# Calculated surface energy and mean nearest-neighbour distance of films with (100) faces

In this example we look at 12 films with (100) faces. For each of them the table gives the surface energy and mean nearest-neighbour distance, all calculated with MACE-MPA-0 using MACE.

| crystal | crystal structure | film | surface energy (J/m²) | mean nearest-neighbour distance (Å) |
|---|---|---|---|---|
| AlGaO3(100) | C2/m | 17.9 Å | 0.42 | 1.8216 |
| Mg2SiSnN4(100) | I-4 | 4.7 Å | 1.60 | 1.9109 |
| Sr2HfTiO6(100) | I4/m | 11.3 Å | 1.02 | 2.0628 |
| CoNiSi4(100) | P4/nmm | 7.5 Å | 1.40 | 2.3047 |
| CoNiSi2(100) | P2_1 | 4.4 Å | 1.38 | 2.3078 |
| VCoSi(100) | Pnma | 11.8 Å | 2.94 | 2.3274 |
| CoNiSiGe(100) | P2_1 | 13.5 Å | 1.01 | 2.3465 |
| CoGe(100) | C2/m | 16.9 Å | 1.71 | 2.3836 |
| Zn5TeSe2S2(100) | Imm2 | 8.0 Å | 0.27 | 2.3893 |
| AlIn4SbP4(100) | I-4 | 9.3 Å | 0.69 | 2.5100 |
| Ta2Se(100) | P4/nmm | 6.7 Å | 1.65 | 2.6625 |
| ZrGeTe(100) | P4/nmm | 3.8 Å | 0.68 | 2.7878 |

Knowing the mean nearest-neighbour distance of a crystal in this table does not tell us much about its surface energy, since the two show no clear relation here. Averaged over the 5 crystals that contain cobalt, the surface energy is 1.69 J/m². For all the other crystals, the average is 0.90 J/m².